Listed here are 11 oxygen-doped crystals that contain nitrogen with their change in volume per atom and distance to the site's neighbours, each obtained from a MACE-MPA-0+D3(BJ) calculation in MACE 0.3.16.

\begin{tabular}{lrrrr}
\hline
crystal & crystal structure & defect & change in volume (\%) & mean distance to neighbours (Å) \\
\hline
Al3B5N8 & Cm & O-doped, cell of 32 atoms & 0.7 & 1.6265 \\
MgZnSi2N4 & Pc & O-doped, cell of 32 atoms & 0.5 & 1.7907 \\
Si3Ge3N8 & Cc & O-doped, cell of 28 atoms & 0.7 & 1.8639 \\
Ge3N4 & P31c & O-doped, cell of 28 atoms & 0.6 & 1.9391 \\
AlGa5N6 & P3m1 & O-doped, cell of 36 atoms & 0.6 & 2.0423 \\
GaN & zinc blende & O-doped, cell of 32 atoms & 0.7 & 2.0494 \\
Li5NCl2 & R-3m & O-doped, cell of 32 atoms & -1.5 & 2.0617 \\
Al2GaN3 & I4/mmm & O-doped, cell of 30 atoms & 0.4 & 2.1281 \\
GaIn2N3 & P3m1 & O-doped, cell of 36 atoms & -0.2 & 2.1589 \\
ScAlN2 & C2/m & O-doped, cell of 32 atoms & -0.3 & 2.2137 \\
ScInN2 & R-3m & O-doped, +1.2\% biaxial strain in the (0001) plane, cell of 28 atoms & 0.1 & 2.3532 \\
\hline
\end{tabular}

- At 2.3532 Å, the distance to the site's neighbours of O-doped ScInN2 is the largest in the set, while O-doped Al3B5N8 comes lowest with 1.6265 Å.
- With some exceptions, the crystals whose distance to the site's neighbours is larger show a smaller change in volume per atom.
- For O-doped GaN and O-doped MgZnSi2N4, things go the other way: O-doped GaN leads in distance to the site's neighbours with 2.0494 Å against 1.7907 Å, but its change in volume per atom is larger, at 0.7 % compared with 0.5 %.
- Close in distance to the site's neighbours, at 2.0423 Å and 2.0617 Å, O-doped AlGa5N6 and O-doped Li5NCl2 still lie well apart in change in volume per atom, with 0.6 % and −1.5 %.